**Young's modulus, elastic constant C12 and Poisson's ratio of crystals that contain manganese**

The values in the table were obtained from PET-OMat-S calculations in UPET and cover the Young's modulus, elastic constant C12 and Poisson's ratio of 17 crystals that contain manganese.

| crystal | Young's modulus (GPa) | C12 (GPa) | Poisson's ratio |
|---|---|---|---|
| MnAlInNi (P4/mmm) | 147 | 58.6 | 0.27 |
| BaMnF6 (Fm-3m) | 38 | 10.7 | 0.35 |
| Mn3Ge (Pm-3n) | 218 | 101.5 | 0.27 |
| Mn6FePd (Pm-3) | 162 | 66.6 | 0.31 |
| MnFePd6 (Fm-3m) | 161 | 130.8 | 0.32 |
| Mn2Fe5Co3 (P4/mmm) | 212 | 154.1 | 0.31 |
| MnZn2Au (P4/mmm) | 100 | 64.3 | 0.33 |
| Cs4MnNi3F12 (R-3m) | 60 | 31.6 | 0.29 |
| MnCdTe2 (P-3m1) | 29 | 38.4 | 0.40 |
| Mn6PtIrN2 (P4/mmm) | 146 | 62.2 | 0.23 |
| CaMnPb2 (I4/mmm) | 22 | 29.6 | 0.39 |
| MnCrSbP (P3m1) | 94 | 28.1 | 0.22 |
| MnFe2Co (P3m1) | 288 | 32.4 | 0.12 |
| Ba2MnHgO4 (P4/mmm) | 50 | 19.9 | 0.20 |
| MnNi3 (Cu3Au type) | 232 | 143.7 | 0.28 |
| MnCoC2O6 (R-3) | 130 | 79.8 | 0.29 |
| Mn4Al3 (I4/mmm) | 263 | 99.5 | 0.22 |

In this set, the elastic constant C12 was highest for Mn2Fe5Co3, with 154.1 GPa, and lowest for BaMnF6, with 10.7 GPa. A higher Young's modulus tended to go with a higher elastic constant C12 in this set.

The tendency did not hold for MnFe2Co and MnFePd6. Although the Young's modulus of MnFe2Co was higher (288 GPa, compared with 161 GPa), its elastic constant C12 came out lower (32.4 GPa, compared with 130.8 GPa). A further deviation appeared when MnCrSbP was compared with MnCdTe2. The elastic constant C12 of MnCrSbP came out lower (28.1 GPa against 38.4 GPa), although MnCrSbP had the higher Young's modulus (94 GPa against 29 GPa). With a Young's modulus of 162 GPa for Mn6FePd and 161 GPa for MnFePd6, the two crystals were close in Young's modulus, yet their elastic constant C12 came out clearly apart, at 66.6 GPa and 130.8 GPa.